**Films with (010) faces and their work function, mean nearest-neighbour distance and surface energy**

Below are 7 films with (010) faces. We calculated their work function, mean nearest-neighbour distance and surface energy with PBE, using VASP.

| crystal | crystal structure | film | work function (eV) | mean nearest-neighbour distance (Å) | surface energy (J/m²) |
|---|---|---|---|---|---|
| Fe3Co(010) | Cmmm | 8.1 Å | 4.8 | 2.42 | 2.34 |
| WMo2(010) | Fmmm | 6.7 Å | 4.7 | 2.68 | 3.01 |
| AlMo(010) | Cmmm | 8.7 Å | 4.3 | 2.65 | 1.91 |
| Ni2SiGe(010) | Pmn2_1 | 5.3 Å | 4.7 | 2.36 | 1.59 |
| Zr2NbN3(010) | Immm | 9.1 Å | 2.5 | 2.20 | 1.35 |
| NiCu2(010) | Immm | 7.2 Å | 4.7 | 2.49 | 1.73 |
| VW3Si8(010) | Immm | 11.8 Å | 4.4 | 2.55 | 2.43 |

Crystals with a larger mean nearest-neighbour distance tend to have a higher surface energy as well. The trend is not strict. For AlMo(010) the mean nearest-neighbour distance is 2.65 Å, for Fe3Co(010) it is 2.42 Å. So AlMo(010) has the larger mean nearest-neighbour distance. But the surface energy of AlMo(010) (1.91 J/m²) is lower than that of Fe3Co(010) (2.34 J/m²). The mean nearest-neighbour distance spans from 2.20 Å for Zr2NbN3(010) to 2.68 Å for WMo2(010).